### Calculated net spin moments per atom of crystals of four elements

For 10 crystals of four elements, the net spin moments per atom were calculated with r2SCAN in VASP 6.6.1, and the results are collected in the following table. The structures used here had previously been relaxed with PBE. The mean atomic mass is included for comparison. It is obtained from the formula rather than from the calculations.

```json
[
  {"crystal": "CoNi2Cu4Ir (Pm)", "mean atomic mass (u)": 77.8, "net moment per atom (μB)": 0.5},
  {"crystal": "HfTiTa2O8 (Cmm2)", "mean atomic mass (u)": 59.7, "net moment per atom (μB)": 0.2},
  {"crystal": "FeCoNiPd (P31m)", "mean atomic mass (u)": 70.0, "net moment per atom (μB)": 1.5},
  {"crystal": "ScCrAu2O4 (P-3m1)", "mean atomic mass (u)": 69.4, "net moment per atom (μB)": 0.4},
  {"crystal": "MnCoNi3Pd3 (Pmm2)", "mean atomic mass (u)": 76.2, "net moment per atom (μB)": 1.2},
  {"crystal": "Fe3Ni5PdPt3 (Pm)", "mean atomic mass (u)": 96.1, "net moment per atom (μB)": 1.3},
  {"crystal": "Co4Ni2Cu5Pt (Pmm2)", "mean atomic mass (u)": 72.2, "net moment per atom (μB)": 0.7},
  {"crystal": "CoCuAgSn (F-43m)", "mean atomic mass (u)": 87.3, "net moment per atom (μB)": 0.4},
  {"crystal": "LaTiAl2O6 (P-3m1)", "mean atomic mass (u)": 33.7, "net moment per atom (μB)": 0.1},
  {"crystal": "Sr2HfMnO6 (P4/mmm)", "mean atomic mass (u)": 50.5, "net moment per atom (μB)": 0.3}
]
```

- The net spin moment per atom ranges from 0.1 μB for LaTiAl2O6 to 1.5 μB for FeCoNiPd.
- The net spin moment per atom tends to be larger where the mean atomic mass is higher.
- Comparison of CoCuAgSn with FeCoNiPd shows a departure from this pattern. The mean atomic mass of CoCuAgSn is higher (87.3 u compared with 70.0 u), whereas its net spin moment per atom is smaller (0.4 μB compared with 1.5 μB).
- Although FeCoNiPd and ScCrAu2O4 hardly differ in the mean atomic mass, at 70.0 u and 69.4 u, a clear difference is seen in the net spin moment per atom, at 1.5 μB and 0.4 μB.